### Table of mean nearest-neighbour distance, Debye temperature and density for crystals of space group Cm

The mean nearest-neighbour distance, Debye temperature and density reported here for 13 crystals of space group Cm are calculated values. I obtained them with PET-OMat-S, as implemented in UPET 0.3.1, and list them in the table. The present results do not establish that every crystal considered here can be synthesized. Some of them are known only from calculations.

\begin{tabular}{lrrr}
\hline
crystal & mean nearest-neighbour distance (Å) & elastic Debye temperature (K) & density (g/cm³) \\
\hline
Sc2AlBP4 & 2.23 & 407.01 & 2.7 \\
Al4Ga4As3P5 & 2.40 & 412.27 & 3.6 \\
Mg3Zn2CdTe6 & 2.74 & 187.44 & 4.5 \\
ScAl2GaInN5 & 1.96 & 579.94 & 4.7 \\
Al3Ga3AsN5 & 1.98 & 600.22 & 4.7 \\
Zn2Cd6Se5S3 & 2.54 & 211.21 & 5.0 \\
Cd4TeSeS2 & 2.63 & 187.37 & 5.1 \\
In4BSb5 & 2.65 & 208.51 & 5.6 \\
Zn2Pb3Se2S3 & 2.51 & 153.70 & 5.9 \\
Zn2CdHgTe4 & 2.73 & 170.23 & 6.0 \\
Al6Ni3PtRu2 & 2.53 & 436.39 & 7.8 \\
FeCo2NiB2 & 2.12 & 596.30 & 8.0 \\
CrPd3Pt & 2.73 & 307.24 & 12.6 \\
\hline
\end{tabular}

The Debye temperature ranges from 153.70 K for Zn2Pb3Se2S3 to 600.22 K for Al3Ga3AsN5. On the whole, the Debye temperature falls as the mean nearest-neighbour distance rises: where the mean nearest-neighbour distance is larger, the Debye temperature is mostly lower. An exception is CrPd3Pt: its mean nearest-neighbour distance of 2.73 Å is larger than that of Zn2Pb3Se2S3 (2.51 Å), but its Debye temperature is higher, 307.24 K compared with 153.70 K. Although the mean nearest-neighbour distance is almost equal for Zn2Cd6Se5S3 (2.54 Å) and Al6Ni3PtRu2 (2.53 Å), the Debye temperature is 211.21 K for the former and 436.39 K for the latter. The mean Debye temperature is 530.81 K among the 3 crystals that contain gallium and 286.54 K among those that do not.